Comparing films that contain sulfur by electron affinity, minimum direct gap and ionisation energy

The following table holds results for 6 films that contain sulfur, namely their electron affinity, minimum direct gap and ionisation energy. These were computed with PBE+D3(BJ) in CP2K 2026.2. Before these calculations, the structures had been relaxed with a different method, PBEsol.

| crystal | crystal structure | film | electron affinity (eV) | minimum direct gap (eV) | ionisation energy (eV) |
|---|---|---|---|---|---|
| MgS(110) | rock salt | 11.0 Å | 3.69 | 1.618 | 5.3 |
| CdZnS2(11-20) | R3m | 5.9 Å | 3.83 | 2.091 | 5.9 |
| ZnSiCS(11-20) | R3m | 9.9 Å | 3.85 | 1.256 | 4.9 |
| AgBi2S3Br(010) | P2_1/m | 4.0 Å | 4.02 | 1.502 | 5.5 |
| AgGaS2(110) | I-42d | 8.0 Å | 4.17 | 1.855 | 6.0 |
| CuSbS2(100) | Pnma | 15.0 Å | 4.78 | 0.598 | 5.0 |

Looking at the ionisation energy column, AgGaS2(110) comes out on top with 6.0 eV and ZnSiCS(11-20) at the bottom with 4.9 eV. Across most of the table, the crystals with a higher ionisation energy are also the ones with a larger minimum direct gap. One exception is AgBi2S3Br(010) compared with MgS(110): its ionisation energy is higher, 5.5 eV against 5.3 eV, but its minimum direct gap of 1.502 eV is smaller than the 1.618 eV of MgS(110).